# Calculated longitudinal speed of sound and Debye temperature for crystals of three elements

This entry records longitudinal speed of sound and Debye temperature for 6 crystals of three elements. None of the values are measured: each comes from a PBEsol calculation in VASP 6.6.1.

| crystal | longitudinal speed of sound (km/s) | elastic Debye temperature (K) |
|---|---|---|
| Mg6Se5S (P-62m) | 5.379 | 371 |
| CaMg3S4 (Pm-3m) | 7.212 | 533 |
| SrCd3O4 (Pm-3m) | 5.261 | 385 |
| Si3SnC2 (P321) | 7.738 | 623 |
| TiSiO4 (Pmmm) | 10.133 | 906 |
| K3CdH5 (I4/mcm) | 3.741 | 283 |

Debye temperature runs from 283 K for K3CdH5 up to 906 K for TiSiO4. By and large, the longitudinal speed of sound rises with the Debye temperature. Crystals whose Debye temperature is higher tend to have a longitudinal speed of sound that is higher. SrCd3O4 goes against this: its Debye temperature is higher than that of Mg6Se5S (385 K against 371 K), yet its longitudinal speed of sound is lower (5.261 km/s against 5.379 km/s).